Outward shift of the neighbours, density of states near the Fermi level, defect formation energy and maximum shift of a host atom of tellurium vacancies

Below are the outward shift of the neighbours, density of states near the Fermi level, defect formation energy and maximum shift of a host atom for 9 tellurium vacancies, calculated with PBEsol as implemented in the unnamed code.

| crystal | crystal structure | defect | mean outward shift of neighbours (Å) | DOS within 0.4 eV of the Fermi level (states/eV per atom) | defect formation energy (eV) | max. shift of a host atom (Å) |
|---|---|---|---|---|---|---|
| CuBiTeO | P4/nmm | Te vacancy, cell of 31 atoms | -0.320 | 0.1 | 2.269 | 0.32 |
| Mg4CdTe4Se | R-3m | Te vacancy (next to 3 Cd and 3 Mg), cell of 29 atoms | 0.110 | 0.1 | 2.069 | 0.15 |
| HfPtTe2Se2 | – | Te vacancy (next to 1 Hf and 2 Pt), sheet, cell of 35 atoms | -0.077 | 0.2 | 1.330 | 0.65 |
| LiTa2AgTe6 | C2/m | Te vacancy (next to 2 Ag, 3 Ta and 7 Te), cell of 29 atoms | -0.290 | 0.3 | 1.654 | 1.37 |
| PdTe | P4_2/m | Te vacancy, cell of 31 atoms | -0.101 | 0.4 | 2.389 | 0.66 |
| ReMoTe2S2 | Imm2 | Te vacancy (next to 1 Mo and 2 Re), cell of 23 atoms | 0.043 | 0.4 | 2.369 | 0.08 |
| GeSb2Te4 | R-3m | Te vacancy (next to 3 Ge and 3 Te), cell of 27 atoms | -0.002 | 0.5 | 0.996 | 0.15 |
| NbTe2 | C2/m | Te vacancy (site 3 of 3), cell of 26 atoms | 0.012 | 0.5 | 2.303 | 0.15 |
| Sc6GaTe2 | P-62m | Te vacancy, cell of 26 atoms | -0.019 | 1.2 | 4.275 | 0.20 |

As a rough rule in this table, the maximum shift of a host atom is smaller for crystals whose outward shift of the neighbours is larger, although not every pair follows it. One pair that goes against the trend is the Te vacancy in PdTe and the Te vacancy in CuBiTeO. The outward shift of the neighbours is -0.101 Å for the Te vacancy in PdTe and -0.320 Å for the Te vacancy in CuBiTeO, while the maximum shift of a host atom is 0.66 Å and 0.32 Å, so the maximum shift of a host atom of the Te vacancy in PdTe is larger despite its larger outward shift of the neighbours. Of all the entries, the Te vacancy in Mg4CdTe4Se shows the largest outward shift of the neighbours (0.110 Å) and the Te vacancy in CuBiTeO the smallest (-0.320 Å). All defects here are neutral, with energies given for atoms exchanged with the pure elements.